## Films that contain iron: maximum atomic spin moment, electron affinity and ionisation energy

The table lists the maximum atomic spin moment, electron affinity and ionisation energy of 7 films that contain iron. All values were calculated with r2SCAN in the unnamed plane-wave code.

```
crystal            crystal structure    film  max. spin moment of an atom (μB)  electron affinity (eV)  ionisation energy (eV)
MgFeF4(100)                     Cmmm  13.3 Å                              3.41                     4.5                     4.9
Ba2FeBiO6(110)                 Fm-3m   5.8 Å                              2.18                     4.3                     5.5
Sr2Fe2Se2OF2(100)             I4/mmm   4.0 Å                              3.39                     4.1                     4.4
TiFeO3(0001)                     R-3   9.2 Å                              3.49                     4.0                     4.1
RbFeCl3(10-10)              P6_3/mmc  12.2 Å                              3.55                     3.8                     3.8
Sr2FeCuSO3(100)               P4/nmm   7.7 Å                              3.91                     3.4                     3.5
Sr2FeO3(010)                    Immm   7.6 Å                              3.41                     1.7                     2.2
```

Among these crystals, Sr2FeCuSO3(100) has the largest maximum atomic spin moment (3.91 μB) and Ba2FeBiO6(110) the smallest maximum atomic spin moment (2.18 μB). The ionisation energy mostly runs against the maximum atomic spin moment. A larger maximum atomic spin moment usually comes with a lower ionisation energy. RbFeCl3(10-10) and Sr2FeO3(010) go against this. Although RbFeCl3(10-10) has the larger maximum atomic spin moment of the two (3.55 μB and 3.41 μB), its ionisation energy of 3.8 eV is higher than the 2.2 eV of Sr2FeO3(010).